For 12 crystals that contain germanium, the table gives the Sommerfeld coefficient and maximum lasting d-shell moment that PBEsol+DMFT calculations in w2dynamics yield. The crystal structures come from an earlier relaxation with r2SCAN. The calculations assume a paramagnet at 600 K. Unlike the other columns, the mean atomic mass comes from the formula alone, not from the calculations.

| crystal | Sommerfeld coefficient γ (mJ/(K²·mol of atoms)) | mean atomic mass (u) | max. lasting moment of a d shell (μB) |
|---|---|---|---|
| Ti2SiGe (Cmmm) | 1.6 | 49.1 | 0.11 |
| TiNiSiGe (Pmn2_1) | 0.7 | 51.8 | 0.04 |
| VGe (P2_13) | 1.6 | 61.8 | 0.19 |
| TiGe2 (Fddd) | 1.0 | 64.4 | 0.11 |
| VGe2 (I4/mmm) | 1.2 | 65.4 | 0.21 |
| MoSiGe (F222) | 0.5 | 65.6 | 0.05 |
| CoGe2 (I4/mmm) | 1.6 | 68.1 | 0.16 |
| ZrNiGe (P6_3mc) | 0.8 | 74.2 | 0.02 |
| Ru4SiGe (P4/mmm) | 3.7 | 84.2 | 0.23 |
| Co2ReGe (Heusler) | 5.8 | 94.2 | 0.47 |
| Ni2Ir2SiGe (P4mm) | 2.8 | 100.4 | 0.10 |
| NiPtGe (P4/nmm) | 0.3 | 108.8 | 0.03 |

Crystals with a larger maximum lasting d-shell moment mostly have a larger Sommerfeld coefficient as well. VGe2 runs against this tendency: its maximum lasting d-shell moment is larger than that of Ni2Ir2SiGe (0.21 μB against 0.10 μB), yet its Sommerfeld coefficient is smaller (1.2 mJ/(K²·mol of atoms) against 2.8 mJ/(K²·mol of atoms)). The smallest Sommerfeld coefficient belongs to NiPtGe (0.3 mJ/(K²·mol of atoms)), the largest Sommerfeld coefficient to Co2ReGe (5.8 mJ/(K²·mol of atoms)).